Minimum direct gap, volume per atom and formation energy in crystals of space group C2

Using VASP and r2SCAN, I worked out the minimum direct gap, volume per atom and formation energy of 10 crystals of space group C2. The results are gathered in the table.

```
crystal,minimum direct gap (eV),volume per atom (Å³),formation energy (eV/atom)
Si11C,0.58,18.089,0.08
CuAg5As2S8,0.63,21.750,-0.17
YSc6GaN8,0.73,11.680,-1.87
In7As2P5,0.75,26.495,-0.37
LaTa2AlSe8,0.75,26.434,-1.01
Ta3NbN4,0.93,10.834,-1.32
Cd4Sb6ICl,1.45,33.472,-0.33
Hf3Si3N8,2.25,11.596,-1.45
TiSiO4,4.15,17.518,-3.12
LuInSi2O7,4.20,12.312,-3.03
```

Of all the crystals in the table, LuInSi2O7 has the largest minimum direct gap, 4.20 eV. The smallest minimum direct gap, 0.58 eV, belongs to Si11C. I see a general tendency for the minimum direct gap to be smaller when the formation energy is higher. It is a tendency, not a law. Cd4Sb6ICl and YSc6GaN8 break the pattern. With −0.33 eV/atom, Cd4Sb6ICl has the higher formation energy (against −1.87 eV/atom for YSc6GaN8), while its minimum direct gap of 1.45 eV is larger than the 0.73 eV of YSc6GaN8. On average, the minimum direct gap is 2.79 eV for the 4 crystals that contain silicon and 0.87 eV for the rest. These calculations do not show which of the crystals can be made in practice. Some of them exist only on paper.